# Maximum zone-centre phonon frequency without LO shift and elastic constant C13 of crystals of space group I4mm that contain germanium

The table below gives maximum zone-centre phonon frequency without LO shift and elastic constant C13 for 17 crystals of space group I4mm that contain germanium, calculated with PET-OMat-S using UPET 0.3.1.

```
crystal      max. phonon at Γ, no LO shift (cm⁻¹)  C13 (GPa)
CdRhGe3                                       220       61.1
SrNiGe3                                       224       51.5
SrRhGe3                                       229       62.3
MgRhGe3                                       241       62.9
NdIrGe3                                       254       70.9
HfTiCu2Ge2                                    256       80.5
GdCo2GeSn                                     283       76.0
DyCo2GeSn                                     291       82.8
LuCo2GeSn                                     298       81.3
Ni4Pd3SiGe4                                   317      114.7
MoSiGe                                        336       81.4
WSiGe                                         349       91.4
BaNi2SiGe                                     350       43.3
YbNi2SiGe                                     370      110.5
HfW2Si3Ge3                                    388       83.7
CoW2Si3Ge3                                    391      100.2
NbW2Si3Ge3                                    393       81.6
```

The elastic constant C13 ranges from 43.3 GPa for BaNi2SiGe to 114.7 GPa for Ni4Pd3SiGe4. As a rule, the elastic constant C13 is higher where the maximum zone-centre phonon frequency without LO shift is higher. This is a tendency, not a strict law. BaNi2SiGe and HfTiCu2Ge2 are an example where the tendency fails: the maximum zone-centre phonon frequency without LO shift of BaNi2SiGe is higher (350 cm⁻¹ against 256 cm⁻¹), and still its elastic constant C13, 43.3 GPa, is lower than the 80.5 GPa found for HfTiCu2Ge2. NbW2Si3Ge3 and Ni4Pd3SiGe4 also go against the tendency. The maximum zone-centre phonon frequency without LO shift of NbW2Si3Ge3 is 393 cm⁻¹ and that of Ni4Pd3SiGe4 is 317 cm⁻¹, while their elastic constants C13 are 81.6 GPa and 114.7 GPa, so the elastic constant C13 of NbW2Si3Ge3 is lower. If you separate the 3 crystals that contain rhodium from the others, their mean elastic constant C13 is 62.1 GPa, against 82.1 GPa for the remainder. WSiGe and BaNi2SiGe have nearly the same maximum zone-centre phonon frequency without LO shift (349 cm⁻¹ and 350 cm⁻¹) but clearly different elastic constants C13: 91.4 GPa and 43.3 GPa.